## Formation energy, onset of strong absorption and minimum direct gap for a set of crystals that contain tantalum

This table holds calculated formation energy, onset of strong absorption and minimum direct gap for 12 crystals that contain tantalum. The calculations were done in VASP 6.6.1 at the r2SCAN level.

| crystal | formation energy (eV/atom) | onset of absorption above 10 per μm (eV) | minimum direct gap (eV) |
|---|---|---|---|
| Y2TaNbO8 (P2) | -3.56 | 4.783 | 4.267 |
| Sc2TaNbO8 (P2) | -3.46 | 4.485 | 4.155 |
| Sr2TaAlO6 (Fm-3m) | -3.41 | 4.910 | 4.112 |
| TaNbAl2O8 (P2) | -3.19 | 4.246 | 4.028 |
| K2TaNbO6 (R3m) | -2.89 | 3.497 | 2.567 |
| TaTlF8 (Amm2) | -2.82 | 4.589 | 2.721 |
| Ta2ZnO6 (P4_2/mnm) | -2.81 | 3.956 | 3.392 |
| Ba2TaBiO6 (C2/m) | -2.81 | 3.629 | 2.888 |
| Ta2MoO8 (Cmm2) | -2.73 | 2.892 | 1.888 |
| BaTa2Bi2O9 (I4/mmm) | -2.59 | 3.988 | 2.929 |
| Ta2PbBi2O9 (I4/mmm) | -2.27 | 3.960 | 3.181 |
| Li2TaBiO6 (R3) | -2.16 | 2.680 | 2.219 |

If one sorts the crystals by onset of strong absorption, the minimum direct gap mostly increases along with it: a higher onset of strong absorption tends to come with a larger minimum direct gap. Compare TaTlF8 with Ta2ZnO6. The onset of strong absorption of TaTlF8 is higher (4.589 eV against 3.956 eV), while its minimum direct gap is smaller (2.721 eV against 3.392 eV), contrary to the tendency. The onset of strong absorption ranges from 2.680 eV for Li2TaBiO6 to 4.910 eV for Sr2TaAlO6. These calculations say nothing about whether all of the crystals can be made, and several of them exist only on paper.